For 8 crystals of space group Imm2 that contain scandium, the band gaps given here were obtained from calculations with PBEsol, performed in CP2K. Prior to these calculations, the structures were relaxed with r2SCAN. The column for mean atomic mass is derived from the composition of each crystal rather than from the calculations.

```
crystal,mean atomic mass (u),band gap (eV)
La3Sc,115,0.0
ScGa2InSe6,77,0.0
Sc2GeTe2S2,69,0.0
YScInN3,48,1.1
YSc2In2N5,48,1.2
LuYSc2O6,45,3.3
ScGa2InO6,40,2.2
LaScAl2O6,33,3.6
```

Taken as a group, the 3 crystals that contain oxygen reach a mean band gap of 3.0 eV. The mean for the rest of the table is 0.5 eV. Crystals with a larger band gap generally have a lower mean atomic mass, although the relation is not strict. LuYSc2O6 and ScGa2InO6 do not follow the tendency. The band gap is 3.3 eV for LuYSc2O6 and 2.2 eV for ScGa2InO6, so larger for LuYSc2O6, while the mean atomic mass of LuYSc2O6 (45 u) is higher than that of ScGa2InO6 (40 u).

Calculations with PBEsol ordinarily yield band gaps below the experimental values.